### Calculated values for molybdenum-doped crystals that contain oxygen: gap between filled and empty levels and substitution energy

The table that follows gives calculated values of gap between filled and empty levels and substitution energy for 13 molybdenum-doped crystals that contain oxygen. All calculations were run in the unnamed plane-wave code with PBEsol.

| crystal | crystal structure | defect | gap between filled and empty levels (eV) | substitution energy (eV) |
|---|---|---|---|---|
| Li2TaNbO6 | R3 | Mo-doped, cell of 40 atoms | 0.000 | 3.8 |
| TaAgO3 | R-3c | Mo-doped, cell of 40 atoms | 0.000 | 3.7 |
| Na3VO4 | I-42m | Mo-doped, cell of 32 atoms | 0.316 | 2.9 |
| ZnO | wurtzite | Mo-doped, cell of 36 atoms | 0.000 | 3.0 |
| Ta2O5 | Cmmm | Mo-doped, cell of 28 atoms | 0.275 | 3.7 |
| Ta3VO10 | Amm2 | Mo-doped, cell of 42 atoms | 0.039 | 2.6 |
| Ba4Ta2O9 | P6_3/m | Mo-doped, cell of 30 atoms | 0.148 | 3.7 |
| SrTiO3 | I4/mcm | Mo-doped, cell of 40 atoms | 0.000 | 7.9 |
| KNbO3 | P4mm | Mo-doped, cell of 30 atoms | 0.000 | 2.6 |
| Cu2O | Pn-3m | Mo-doped, cell of 48 atoms | 0.000 | 2.3 |
| YTaO4 | P2/c | Mo-doped, cell of 24 atoms | 0.218 | 3.8 |
| ScTaO4 | P2/c | Mo-doped, cell of 24 atoms | 0.016 | 4.0 |
| HfO2 | P2_1/c | Mo-doped, cell of 24 atoms | 1.018 | 5.9 |

The gap between filled and empty levels gives little indication of the substitution energy here. The defects are neutral, and their energies refer to atoms exchanged with the pure elements.